## Data on films with (110) faces that contain tellurium: minimum direct gap, electron affinity and ionisation energy

Calculated with HSE06 in VASP 6.6.1, the minimum direct gap, electron affinity and ionisation energy of 8 films with (110) faces that contain tellurium are set out below. The geometries were taken from an earlier relaxation with PBE.

```json
[
  {"crystal": "HgTe(110)", "crystal structure": "zinc blende", "film": "7.0 Å", "minimum direct gap (eV)": 1.33, "electron affinity (eV)": 4.1, "ionisation energy (eV)": 5.41},
  {"crystal": "AlCuTe2(110)", "crystal structure": "I-42d", "film": "10.8 Å", "minimum direct gap (eV)": 2.07, "electron affinity (eV)": 4.0, "ionisation energy (eV)": 5.67},
  {"crystal": "Ga2Ag2TeS3(110)", "crystal structure": "–", "film": "8 Å, Te at the surface", "minimum direct gap (eV)": 2.62, "electron affinity (eV)": 3.5, "ionisation energy (eV)": 6.16},
  {"crystal": "HfSiTe4(110)", "crystal structure": "Cmc2_1", "film": "3.8 Å", "minimum direct gap (eV)": 2.21, "electron affinity (eV)": 3.4, "ionisation energy (eV)": 5.59},
  {"crystal": "Sn4PbTe5(110)", "crystal structure": "I4/mmm", "film": "6.4 Å", "minimum direct gap (eV)": 1.10, "electron affinity (eV)": 3.2, "ionisation energy (eV)": 4.29},
  {"crystal": "CdTe(110)", "crystal structure": "zinc blende", "film": "4.7 Å", "minimum direct gap (eV)": 2.71, "electron affinity (eV)": 3.2, "ionisation energy (eV)": 5.90},
  {"crystal": "MgTe(110)", "crystal structure": "zinc blende", "film": "11.5 Å", "minimum direct gap (eV)": 3.24, "electron affinity (eV)": 3.1, "ionisation energy (eV)": 6.36},
  {"crystal": "BaTe(110)", "crystal structure": "rock salt", "film": "5.0 Å", "minimum direct gap (eV)": 3.15, "electron affinity (eV)": 1.8, "ionisation energy (eV)": 4.97}
]
```

Crystals with a larger electron affinity tend to have a smaller minimum direct gap. Compare Ga2Ag2TeS3(110) with Sn4PbTe5(110): the electron affinity is 3.5 eV for Ga2Ag2TeS3(110) and 3.2 eV for Sn4PbTe5(110), so larger for Ga2Ag2TeS3(110), whereas the minimum direct gap of Ga2Ag2TeS3(110), 2.62 eV, is larger than that of Sn4PbTe5(110), 1.10 eV. Of the crystals listed, HgTe(110) has the largest electron affinity (4.1 eV) and BaTe(110) the smallest electron affinity (1.8 eV).